**Point defects in crystals that contain selenium and their calculated maximum shift of a host atom, defect formation energy, maximum gap near the Fermi level and outward shift of the neighbours**

We computed the maximum shift of a host atom, defect formation energy, maximum gap near the Fermi level and outward shift of the neighbours of 9 point defects in crystals that contain selenium with PBE+D3(BJ) in GPAW. The values are listed below.

<table>
<tr><th>crystal</th><th>crystal structure</th><th>defect</th><th>max. shift of a host atom (Å)</th><th>defect formation energy (eV)</th><th>max. gap near the Fermi level (eV)</th><th>mean outward shift of neighbours (Å)</th></tr>
<tr><td>W4Se7S</td><td>P3m1</td><td>Se vacancy (site 3 of 7), cell of 35 atoms</td><td>0.087</td><td>3.1</td><td>0.6</td><td>-0.08</td></tr>
<tr><td>GaIn3TeSe3</td><td>P3m1</td><td>Se vacancy (site 1 of 3), cell of 31 atoms</td><td>0.274</td><td>2.4</td><td>0.3</td><td>-0.27</td></tr>
<tr><td>SnSeS</td><td>P3m1</td><td>S-on-Sn antisite, +0.8% biaxial strain in the (0001) plane, cell of 27 atoms</td><td>0.175</td><td>2.3</td><td>0.8</td><td>-0.04</td></tr>
<tr><td>Ga3InTeSe3</td><td>P1</td><td>Se vacancy (site 6 of 6), cell of 31 atoms</td><td>0.314</td><td>2.1</td><td>0.3</td><td>-0.29</td></tr>
<tr><td>Mo4Te2Se3S3</td><td>Pm</td><td>Te-on-Se antisite (site 3 of 3), cell of 24 atoms</td><td>0.058</td><td>0.6</td><td>0.5</td><td>0.04</td></tr>
<tr><td>Ga3InSe3S</td><td>P3m1</td><td>S-on-Se antisite (site 1 of 3), cell of 32 atoms</td><td>0.035</td><td>-0.3</td><td>0.8</td><td>-0.04</td></tr>
<tr><td>W3MoSe6S2</td><td>P3m1</td><td>Mo-on-W antisite (site 3 of 3), cell of 36 atoms</td><td>0.005</td><td>-0.3</td><td>0.6</td><td>0.00</td></tr>
<tr><td>Ga2SeS</td><td>P3m1</td><td>S-on-Se antisite (site 1 of 2), cell of 32 atoms</td><td>0.030</td><td>-0.4</td><td>1.1</td><td>-0.03</td></tr>
<tr><td>Ga4TeSe2S</td><td>P3m1</td><td>Se-on-Te antisite, cell of 32 atoms</td><td>0.045</td><td>-0.7</td><td>0.6</td><td>-0.05</td></tr>
</table>

In most cases, a larger outward shift of the neighbours goes together with a smaller maximum shift of a host atom. The trend does not hold for the Te-on-Se antisite in Mo4Te2Se3S3 and the S-on-Se antisite in Ga3InSe3S. Although the Te-on-Se antisite in Mo4Te2Se3S3 has the larger outward shift of the neighbours of the two (0.04 Å against -0.04 Å), its maximum shift of a host atom is larger than that of the S-on-Se antisite in Ga3InSe3S (0.058 Å against 0.035 Å). The energies listed are for neutral defects, where atoms are exchanged with the pure elements.